PBEsol calculations with VASP were performed for 9 films with (10-10) faces that contain silicon, and the resulting mean nearest-neighbour distance, density of states near the Fermi level and work function are given in the table.

\begin{tabular}{lrrrrr}
\hline
crystal & crystal structure & film & mean nearest-neighbour distance (Å) & DOS within 0.2 eV of the Fermi level (states/eV per atom) & work function (eV) \\
\hline
Pd2Si(10-10) & P-62m & 11.2 Å & 2.411 & 0.3 & 4.833 \\
Al7Pt6Si2(10-10) & – & 11 Å, Si at the surface & 2.459 & 0.3 & 4.920 \\
AlIr2Si2(10-10) & P-3m1 & 10.7 Å & 2.382 & 0.4 & 4.964 \\
Pt2Si(10-10) & P-62m & 5.6 Å & 2.380 & 0.4 & 5.231 \\
SiC(10-10) & NiAs type & 9.9 Å & 1.990 & 0.4 & 6.051 \\
Ni2RuSi6(10-10) & P-3m1 & 6.7 Å & 2.304 & 0.4 & 4.846 \\
MgInPtSi(10-10) & – & 7 Å, In at the surface & 2.556 & 0.4 & 4.330 \\
MgAgPtSi(10-10) & – & 7 Å, Ag at the surface & 2.516 & 0.5 & 4.489 \\
Co2NiSi6(10-10) & P-3m1 & 6.5 Å & 2.269 & 0.5 & 4.908 \\
\hline
\end{tabular}

Crystals with a larger work function tend to show a smaller mean nearest-neighbour distance. One counterexample is found in Al7Pt6Si2(10-10), whose work function is larger than that of Ni2RuSi6(10-10) (4.920 eV against 4.846 eV) while its mean nearest-neighbour distance is larger (2.459 Å against 2.304 Å).